### Calculated shear modulus and elastic constant C11 for crystals that contain sodium

Here you will find calculated values of the shear modulus and elastic constant C11 for 14 crystals that contain sodium. The calculations were done with PET-OMat-S in UPET 0.3.1.

```
crystal           structure  shear modulus (GPa)  C11 (GPa)
NaTaO3     cubic perovskite               109.33      436.0
NaNbO3                  R3c                43.82      187.3
NaFeSb2O6                R3                35.17      161.1
NaSi5               P-42_1m                46.22      132.8
NaFeNiAs2             I-4m2                19.75      102.5
Na2AlGaS4               I-4                13.30       73.3
K3NaAg8                P3m1                14.55       54.0
NaInS2                I-42d                 9.85       49.7
RbNaNbSe2              P3m1                 7.82       42.7
NaBi2           cubic Laves                 4.66       33.5
Na5Sr2Bi3            I4/mmm                 9.80       31.0
NaBiTe2                P3m1                 3.40       26.4
Ba3NaP             P6_3/mmc                 3.82       17.8
NaLi7                 Im-3m                 4.15       13.4
```

Looking at the shear modulus and the elastic constant C11 side by side, the two tend to rise together. Not every pair follows the trend. NaLi7, whose shear modulus is higher than that of NaBiTe2 (4.15 GPa versus 3.40 GPa), has an elastic constant C11 of 13.4 GPa, which is lower than the 26.4 GPa found for NaBiTe2. Among the crystals, 3 contain oxygen. Their mean elastic constant C11 is 261.5 GPa, compared with 52.5 GPa for the others. Of all crystals in the table, NaTaO3 has the highest elastic constant C11 (436.0 GPa) and NaLi7 the lowest (13.4 GPa).